The table lists the change in volume per atom, maximum atomic spin moment and distance to the site's neighbours of 18 iron-doped crystals, calculated with PBEsol in VASP 6.6.1.

```
crystal     crystal structure                                                              defect  change in volume (%)  max. spin moment of an atom (μB)  mean distance to neighbours (Å)
Au                        fcc                                          Fe-doped, cell of 27 atoms                 -0.82                               3.0                           2.8371
Ag                        fcc                                          Fe-doped, cell of 27 atoms                 -0.86                               2.9                           2.8259
Ru                        fcc                                          Fe-doped, cell of 27 atoms                 -0.63                               1.8                           2.6488
AlCu                     R-3m                                          Fe-doped, cell of 32 atoms                 -0.63                               1.6                           2.6449
Zn11Ir2                 I-43m                                          Fe-doped, cell of 26 atoms                 -1.18                               1.9                           2.5868
MnAl2Ni3               P4/mmm                                          Fe-doped, cell of 24 atoms                 -0.15                               3.4                           2.4776
MgSe              zinc blende                                          Fe-doped, cell of 54 atoms                 -0.63                               3.3                           2.4486
NbNiSi           half-Heusler                                          Fe-doped, cell of 24 atoms                 -0.25                               2.8                           2.4025
CdS               zinc blende                                          Fe-doped, cell of 32 atoms                 -1.77                               3.2                           2.3056
AgGaS2                  I-42d                                          Fe-doped, cell of 32 atoms                 -0.49                               3.4                           2.2478
AlGa2P3                  P3m1                                          Fe-doped, cell of 24 atoms                 -1.33                               2.4                           2.2432
MnN2O6                   Pa-3                                          Fe-doped, cell of 36 atoms                 -1.27                               4.5                           2.0914
Mg3BN3               P6_3/mmc                                          Fe-doped, cell of 42 atoms                 -0.58                               3.3                           2.0596
Cr2CoO4                spinel                                          Fe-doped, cell of 28 atoms                  0.43                               3.6                           1.9583
Ba2SrSn3O9             P4/mmm                                          Fe-doped, cell of 30 atoms                 -2.38                               3.2                           1.9566
BaTiO3                    R3m  Fe-doped, −3% biaxial strain in the (0001) plane, cell of 35 atoms                 -1.18                               1.7                           1.9167
GeO2                 P4_2/mnm                                          Fe-doped, cell of 24 atoms                 -0.82                               1.6                           1.8749
Mg2SiGeN4                P2_1                                          Fe-doped, cell of 32 atoms                  1.25                               3.0                           1.8662
```

Comparing the maximum atomic spin moment with the change in volume per atom, no clear pattern appears in these data.